This table contains calculated values of density, elastic constant C44 and elastic constant C11 for 8 crystals that contain beryllium. The calculations used PET-OMat-S+D3(BJ) and were carried out in UPET. The mean atomic mass is not a calculated result. It follows directly from the chemical formula.

| crystal | structure | density (g/cm³) | C44 (GPa) | mean atomic mass (u) | C11 (GPa) |
|---|---|---|---|---|---|
| Be3HgSeS3 | P3m1 | 4.9 | 37.42 | 50.3 | 126.0 |
| Zn2BeS3 | R3m | 3.7 | 33.33 | 39.3 | 132.7 |
| Zn2BeS3 | P3m1 | 3.7 | 33.12 | 39.3 | 137.7 |
| Zn2BeSeS2 | P3m1 | 4.2 | 33.01 | 47.1 | 125.5 |
| MgZn3Be2Se6 | P31m | 4.7 | 26.20 | 59.4 | 106.6 |
| ZnBeTeSe | P3m1 | 5.3 | 24.69 | 70.2 | 108.2 |
| NaBeBi | P6_3/mmc | 5.7 | 13.67 | 80.3 | 132.5 |
| BeCd2Te2Se | P3m1 | 5.6 | 10.57 | 94.7 | 69.3 |

The largest value of elastic constant C44 is found for Be3HgSeS3, the smallest for BeCd2Te2Se. The two values are 37.42 GPa and 10.57 GPa. Crystals with a higher elastic constant C44 mostly have a lower mean atomic mass. Be3HgSeS3 and Zn2BeS3 (P3m1) deviate from this tendency. Be3HgSeS3 has the higher elastic constant C44 of the two (37.42 GPa against 33.12 GPa), yet its mean atomic mass is higher than that of Zn2BeS3 (P3m1) (50.3 u against 39.3 u). The 4 crystals that contain sulfur have a mean elastic constant C44 of 34.22 GPa. The others have a mean of 18.78 GPa.